Crystals of space group P4/m: density and mean nearest-neighbour distance

The table below gives the density and mean nearest-neighbour distance of 16 crystals of space group P4/m, calculated with MACE-MPA-0 in MACE 0.3.16.

```
crystal,density (g/cm³),mean nearest-neighbour distance (Å)
CaTaB4C4,5.774,1.72
CaTiB4C4,3.186,1.72
CaMnB4C4,3.002,1.75
Te3SeO12,5.267,1.89
Li2TiWO6,5.146,2.02
Li2WPbO6,6.622,2.05
Li2TaSbO6,5.898,2.07
Sr2TiSnO6,5.617,2.12
Sr4Zr2HfTiO12,5.743,2.16
Sr2HfSnO6,6.832,2.19
Sr2ZrSnO6,5.673,2.20
HfSnPb2O6,9.529,2.20
Fe5CoRh4,9.360,2.55
Fe5NiRh4,9.325,2.55
Al5CoRh4,7.631,2.55
CrReTe6,6.513,2.64
```

Where the density is higher, the mean nearest-neighbour distance is generally larger too. The tendency does not hold for Li2WPbO6 and Sr2ZrSnO6. Here the crystal with the higher density, Li2WPbO6 (6.622 g/cm³ against 5.673 g/cm³), has the smaller mean nearest-neighbour distance (2.05 Å against 2.20 Å). Not all of the crystals considered here are necessarily obtainable in practice, as calculations of this kind cannot show that. Some are purely hypothetical.